The minimum direct gap, volume per atom and density tabulated here were calculated for 7 crystals that contain copper. The calculations used PBE and were run in the unnamed plane-wave code. PBE usually gives volumes slightly larger than measured, and so densities slightly too low.

| crystal | minimum direct gap (eV) | volume per atom (Å³) | density (g/cm³) |
|---|---|---|---|
| ScHfTiCuO6 (R3) | 1.28 | 11.8 | 6.087 |
| InCuO2 (R-3m) | 0.59 | 14.2 | 6.138 |
| Rb5CuSe3 (P-62m) | 0.43 | 41.4 | 3.244 |
| GaInCu2S4 (I-4) | 0.29 | 20.5 | 4.459 |
| CuCl (wurtzite) | 0.56 | 20.0 | 4.119 |
| AlCuS2 (Pmn2_1) | 0.40 | 19.0 | 3.384 |
| YCuO2 (R-3m) | 2.72 | 15.6 | 4.902 |

There is a general tendency for the density to be lower where the volume per atom is larger, although the pattern is not strict. An exception is GaInCu2S4 compared with AlCuS2: although the volume per atom of GaInCu2S4 is larger (20.5 Å³ against 19.0 Å³), its density is higher (4.459 g/cm³ against 3.384 g/cm³). The denser crystal is GaInCu2S4, even though its volume per atom is larger than that of AlCuS2. This is because its atoms are heavier on average (55 u, compared with 39 u). Among the crystals that contain oxygen, 3 in all, the mean volume per atom comes to 13.9 Å³, whereas the other entries give a mean of 25.2 Å³.